**Computed band gap, Poisson's ratio and Debye temperature of selected crystals with the half-Heusler structure that contain arsenic**

Calculations with PBEsol in GPAW provided the band gap, Poisson's ratio and Debye temperature of the 6 crystals with the half-Heusler structure that contain arsenic in the table.

<table>
<tr><th>crystal</th><th>band gap (eV)</th><th>Poisson's ratio</th><th>elastic Debye temperature (K)</th></tr>
<tr><td>CaAuAs</td><td>0.000</td><td>0.371</td><td>191</td></tr>
<tr><td>ZnCuAs</td><td>0.000</td><td>0.423</td><td>195</td></tr>
<tr><td>LiHgAs</td><td>0.000</td><td>0.287</td><td>225</td></tr>
<tr><td>ZrCoAs</td><td>1.236</td><td>0.273</td><td>448</td></tr>
<tr><td>NbFeAs</td><td>0.551</td><td>0.286</td><td>476</td></tr>
<tr><td>TiCoAs</td><td>1.367</td><td>0.272</td><td>508</td></tr>
</table>

A larger band gap is mostly accompanied by a lower Poisson's ratio in this table.